## Table of calculated defect formation energy and outward shift of the neighbours: zinc vacancies in crystals that contain sulfur

This table gives calculated values, not measured ones: the defect formation energy and outward shift of the neighbours of 10 zinc vacancies in crystals that contain sulfur, obtained with PBEsol in GPAW 26.7.0.

```
crystal     crystal structure                                                                  defect  defect formation energy (eV)  mean outward shift of neighbours (Å)
MgZnS2                  P-4m2   Zn vacancy, +1.5% biaxial strain in the (001) plane, cell of 31 atoms                          4.66                                  0.06
ZnS                      Imm2  Zn vacancy, +0.75% biaxial strain in the (110) plane, cell of 31 atoms                          4.13                                 −0.06
CdZnS2                   P3m1                              Zn vacancy (site 2 of 2), cell of 31 atoms                          4.02                                  0.02
Zn5CdS6                  P3m1                              Zn vacancy (site 2 of 5), cell of 35 atoms                          4.01                                 −0.09
Zn3SeS2                  P3m1                              Zn vacancy (site 2 of 6), cell of 35 atoms                          3.62                                 −0.05
Zn2SeS                  P-4m2                                            Zn vacancy, cell of 31 atoms                          3.52                                 −0.12
Zn3CdSe2S2               Cmm2                              Zn vacancy (site 2 of 2), cell of 31 atoms                          3.46                                 −0.10
Zn6TeSeS4                P3m1                              Zn vacancy (site 3 of 6), cell of 35 atoms                          2.86                                 −0.17
ZnCu2PbS4                 I-4                                            Zn vacancy, cell of 31 atoms                          2.35                                 −0.06
Zn2In2S5                    –                       Zn vacancy (site 2 of 2), sheet, cell of 35 atoms                          0.99                                 −0.11
```

Of all entries, the Zn vacancy in MgZnS2 reaches the highest defect formation energy (4.66 eV), while the Zn vacancy in Zn2In2S5 shows the lowest (0.99 eV). The table shows a tendency for the defect formation energy to increase along with the outward shift of the neighbours.

Counter to this tendency, the defect formation energy of the Zn vacancy in ZnCu2PbS4 (2.35 eV) is lower than that of the Zn vacancy in Zn2SeS (3.52 eV), even though the outward shift of the neighbours of the Zn vacancy in ZnCu2PbS4 is larger (−0.06 Å vs −0.12 Å). Another exception involves the Zn vacancy in Zn2In2S5 and the Zn vacancy in Zn6TeSeS4. The outward shift of the neighbours of the Zn vacancy in Zn2In2S5 is larger than that of the Zn vacancy in Zn6TeSeS4, at −0.11 Å versus −0.17 Å, but its defect formation energy of 0.99 eV is lower than the 2.86 eV of the Zn vacancy in Zn6TeSeS4.

Defect energies here are for neutral defects, with the pure elements as the reference for added or removed atoms.